Computed effective electron mass and band gap, crystals that contain strontium

VASP 6.6.1 was used with r2SCAN to calculate the effective electron mass and band gap of the 14 crystals that contain strontium tabulated below. The calculations use structures previously relaxed with a different method, PBEsol. Please note that the mean atomic mass is fixed by the formula alone and is not one of the calculated quantities.

| crystal | electron mass (mₑ) | band gap (eV) | mean atomic mass (u) |
|---|---|---|---|
| Sr2SeSO2 (R3m) | 0.666 | 0.9 | 53.04 |
| Sr3CaZn2N4 (Amm2) | 0.381 | 1.1 | 48.97 |
| Sr2SnPbO6 (I4/m) | 0.285 | 1.3 | 59.71 |
| NaSrSb (P-62m) | 0.264 | 1.4 | 77.46 |
| Sr2YInSe5 (Cmc2_1) | 0.252 | 1.8 | 85.98 |
| Sr2HfPbO6 (P4/m) | 0.355 | 2.0 | 65.69 |
| SrTe (rock salt) | 0.343 | 2.0 | 107.61 |
| Ba2SrTi3O9 (P4mm) | 0.637 | 2.2 | 43.32 |
| SrTi2PbO6 (Fm-3m) | 0.646 | 2.4 | 48.65 |
| BaSrO4 (Pmn2_1) | 1.041 | 2.9 | 48.16 |
| SrCaZr2O6 (Fm-3m) | 0.517 | 3.9 | 40.61 |
| BaSrZrSnO6 (Pmmm) | 0.403 | 4.3 | 53.09 |
| Sr4ZrHf3O12 (P4/m) | 0.658 | 4.6 | 58.46 |
| Sr2ZrSnO6 (I4/m) | 0.526 | 4.8 | 48.12 |

The values of effective electron mass span from 0.252 mₑ (Sr2YInSe5) up to 1.041 mₑ (BaSrO4). As a rule, though not without exception, a higher mean atomic mass is accompanied by a smaller effective electron mass in this set. The trend does not hold for Sr2SeSO2 and SrCaZr2O6. Although Sr2SeSO2 has the higher mean atomic mass of the two (53.04 u versus 40.61 u), its effective electron mass of 0.666 mₑ is larger than that of SrCaZr2O6 (0.517 mₑ).